Listed here are 8 point defects in crystals that contain mercury with their outward shift of the neighbours and maximum shift of a host atom. The values come from calculations with Stillinger-Weber, run in LAMMPS.

```
crystal	crystal structure	defect	mean outward shift of neighbours (Å)	max. shift of a host atom (Å)
Cd5HgS6	Cm	Cd vacancy (site 3 of 5), cell of 23 atoms	0.00	0.00
Cd3HgTe4	Pm	Hg-on-Cd antisite (site 2 of 3), cell of 32 atoms	-0.01	0.01
CdHgSeS	R3m	Hg-on-Cd antisite, cell of 28 atoms	0.01	0.01
Zn2HgS3	P6_3mc	Hg-on-S antisite (next to 4 Zn), cell of 36 atoms	0.11	0.11
Zn2CdHg2Te5	Cm	Hg-on-Zn antisite (site 2 of 2), cell of 30 atoms	0.11	0.12
CdHgTeSe	P3m1	Hg-on-Se antisite, cell of 36 atoms	0.10	0.12
Hg6Te5S	P3m1	Te-on-Hg antisite (site 3 of 6), cell of 36 atoms	0.12	0.21
ZnHg3Se2S2	Pmm2	Zn vacancy, cell of 31 atoms	-0.06	0.36
```

Of the crystals listed, the Te-on-Hg antisite in Hg6Te5S has the largest outward shift of the neighbours, 0.12 Å, and the Zn vacancy in ZnHg3Se2S2 the smallest, -0.06 Å. Sorting the table by outward shift of the neighbours does not bring the maximum shifts of a host atom into any clear order. Averaged over the 4 crystals that contain tellurium, the outward shift of the neighbours is 0.08 Å, against 0.02 Å for the rest.